## Band gaps for a set of crystals that contain oxygen

For 8 crystals that contain oxygen, the band gaps given below were obtained from LDA calculations carried out in GPAW 26.7.0. Prior to these calculations, all structures were relaxed with HSE06. The mean atomic mass is included for reference. It is derived from the formula rather than from the calculations.

```
crystal	structure	mean atomic mass (u)	band gap (eV)
Li8GeSnO8	Amm2	20.83	3.280
Na2InH4ClO4	P4/nmm	22.02	3.275
AlCuO2	R-3m	30.63	1.965
SnSiO4	I-4	35.13	3.301
ZrSnO4	I-4m2	45.66	3.247
BaSrScSbO6	R3	48.77	3.699
HfO2	P4_2/nmc	70.16	4.538
Bi2SO2	Pnnm	96.40	0.784
```

Within this set, the band gap gives no useful indication of the mean atomic mass. No crystal in the table exceeds the band gap of HfO2 (4.538 eV), and none falls below that of Bi2SO2 (0.784 eV). Compared with measurement, band gaps from LDA are usually too small. Calculations of this kind do not show whether all of these crystals can be made, and some of them exist only on paper.